MACE-MPA-0+D3(BJ) calculations in MACE gave the layer spacing, energy above the bulk and mean nearest-neighbour distance listed here for 8 sheets that contain selenium.

<table>
<tr><th>crystal</th><th>form</th><th>layer spacing (Å)</th><th>energy above the bulk (J/m²)</th><th>mean nearest-neighbour distance (Å)</th></tr>
<tr><td>HfPtSe3S</td><td>2 layers</td><td>5.85</td><td>0.61</td><td>2.50</td></tr>
<tr><td>W2MoSeS5</td><td>2 layers</td><td>6.18</td><td>0.52</td><td>2.42</td></tr>
<tr><td>W2MoSe2S4</td><td>2 layers</td><td>6.26</td><td>0.52</td><td>2.43</td></tr>
<tr><td>MoSe2</td><td>5 layers</td><td>6.57</td><td>0.52</td><td>2.53</td></tr>
<tr><td>InSbTe2Se</td><td>3 layers</td><td>9.70</td><td>0.47</td><td>2.92</td></tr>
<tr><td>Hf2Sn2Se3S5</td><td>2 layers</td><td>5.70</td><td>0.42</td><td>2.58</td></tr>
<tr><td>Hf3SnSe2S6</td><td>2 layers</td><td>5.73</td><td>0.41</td><td>2.57</td></tr>
<tr><td>GaTlTeSe</td><td>3 layers</td><td>8.19</td><td>0.39</td><td>2.66</td></tr>
</table>

- The highest energy above the bulk belongs to HfPtSe3S at 0.61 J/m², the lowest energy above the bulk to GaTlTeSe at 0.39 J/m².
- In most cases, a crystal with a larger mean nearest-neighbour distance has a lower energy above the bulk.
- Compare HfPtSe3S and W2MoSeS5: the mean nearest-neighbour distance of HfPtSe3S is larger (2.50 Å against 2.42 Å), but its energy above the bulk is higher (0.61 J/m² against 0.52 J/m²).
- InSbTe2Se also deviates. Its mean nearest-neighbour distance of 2.92 Å is larger than the 2.57 Å of Hf3SnSe2S6, but its energy above the bulk of 0.47 J/m² is higher than the 0.41 J/m² of Hf3SnSe2S6.